Here we look at 11 crystals of space group R-3m. Their maximum atomic spin moments were calculated with PBEsol, using GPAW 26.7.0, and are given in the table. Only the mean atomic mass is not a calculated result here. It follows from the formula alone. Whether all of these crystals can be made is not something these calculations answer, and a few exist only on paper.

| crystal | max. spin moment of an atom (μB) | mean atomic mass (u) |
|---|---|---|
| CoMo | 0.4 | 77.44 |
| TiTaO4 | 0.7 | 48.80 |
| Mg2Mn3AlSe8 | 3.6 | 62.30 |
| CoCu3Pt4O8 | 0.2 | 72.37 |
| FeCoO2 | 3.6 | 36.69 |
| Mn2PI | 2.5 | 66.94 |
| NiCu5O8 | 0.5 | 36.03 |
| CoNi4Cu3O8 | 0.2 | 38.27 |
| Co7Mo6 | 1.0 | 76.02 |
| Nb6Co7 | 0.6 | 74.61 |
| Ta2CrC2 | 1.4 | 87.58 |

We looked for a link between the maximum atomic spin moment and the mean atomic mass, but in this table there is no clear one. On average, the maximum atomic spin moment is 0.3 μB for the 3 crystals that contain copper and 1.7 μB for the rest.